Calculated here with PBEsol in VASP 6.6.1: longitudinal speed of sound, elastic constant C44 and mean nearest-neighbour distance of 10 crystals of four elements, one row per crystal.

| crystal | longitudinal speed of sound (km/s) | C44 (GPa) | mean nearest-neighbour distance (Å) |
|---|---|---|---|
| LuNi2B2C (I4/mmm) | 5.970 | 60 | 1.8339 |
| ScGaIn2O6 (R3) | 6.620 | 68 | 2.0434 |
| Mg2GaIn3O8 (R-3m) | 6.356 | 58 | 2.0443 |
| AlB4Sb4N (R3m) | 5.949 | 55 | 2.0892 |
| Ba2CaTeO6 (Fm-3m) | 5.891 | 62 | 2.1779 |
| Al3NiRhIr (P4mm) | 5.913 | 129 | 2.5359 |
| Al3NiPtIr (P4mm) | 5.268 | 117 | 2.5487 |
| TiInFeCo (F-43m) | 6.037 | 100 | 2.5851 |
| LuAlNiRe (F-43m) | 4.234 | 57 | 2.7153 |
| Cd2HgTe2Se (P3m1) | 3.094 | 12 | 2.7283 |

Range of mean nearest-neighbour distance: from 1.8339 Å for LuNi2B2C up to 2.7283 Å for Cd2HgTe2Se. As a rule, though with exceptions, the mean nearest-neighbour distance is smaller in crystals whose longitudinal speed of sound is higher. Compared with Ba2CaTeO6, TiInFeCo has a higher longitudinal speed of sound, 6.037 km/s against 5.891 km/s, and nevertheless a larger mean nearest-neighbour distance, 2.5851 Å against 2.1779 Å. The longitudinal speed of sound of AlB4Sb4N is 5.949 km/s, close to the 5.913 km/s of Al3NiRhIr, yet the mean nearest-neighbour distance is 2.0892 Å for one and 2.5359 Å for the other.